The table below lists the volume per atom and band gap of 9 crystals that contain oxygen. All values were calculated with PBE in the unnamed plane-wave code.

| crystal | volume per atom (Å³) | band gap (eV) |
|---|---|---|
| YMgScO4 (Aem2) | 12.3 | 3.6 |
| Ge2N2O (Imm2) | 14.3 | 2.4 |
| ZrTiO4 (I-4m2) | 13.1 | 2.2 |
| BaLiBiTeO6 (F-43m) | 13.1 | 1.6 |
| AlCoAgO3 (Imm2) | 11.4 | 0.0 |
| YbWSnO6 (P4mm) | 13.8 | 0.0 |
| Ta3RhO8 (P2/m) | 12.0 | 0.0 |
| Ag5SnPbO6 (P312) | 15.3 | 0.0 |
| AlAuSb4O12 (P2/m) | 12.4 | 0.0 |

In this table the band gap and the volume per atom show no clear relation to each other.

The densities here are likely slightly too low, because PBE usually gives volumes a little larger than measured. These results do not tell us whether every crystal here can be made. A few of them exist only on paper.